I run r2SCAN calculations in VASP 6.6.1 for 20 crystals of the CsCl type, and the table shows the resulting density of states near the Fermi level and net spin moment per atom.

```
crystal  DOS within 0.2 eV of the Fermi level (states/eV per atom)  net moment per atom (μB)
BeCo                                                          0.87                      0.21
CoGe                                                          0.26                      0.46
CoSn                                                          0.30                      0.50
RuMo                                                          1.17                      0.63
TmHg                                                          3.94                      0.75
CoCu                                                          0.88                      0.88
TaCo                                                          0.31                      0.92
NiO                                                           1.02                      1.00
GaFe                                                          0.99                      1.12
IrRu                                                          1.15                      1.18
CoPt                                                          0.77                      1.23
CoNi                                                          1.12                      1.32
ErCd                                                          1.81                      1.42
ErMg                                                          2.41                      1.47
MnAl                                                          0.52                      1.60
MnGa                                                          0.54                      1.74
MnZn                                                          0.48                      1.91
MnPt                                                          0.45                      2.33
SmCd                                                          3.67                      2.98
GdAg                                                          1.03                      3.79
```

Between the density of states near the Fermi level and the net spin moment per atom, this table shows no clear relation. GdAg has the largest net spin moment per atom in the table, 3.79 μB, and BeCo the smallest, 0.21 μB.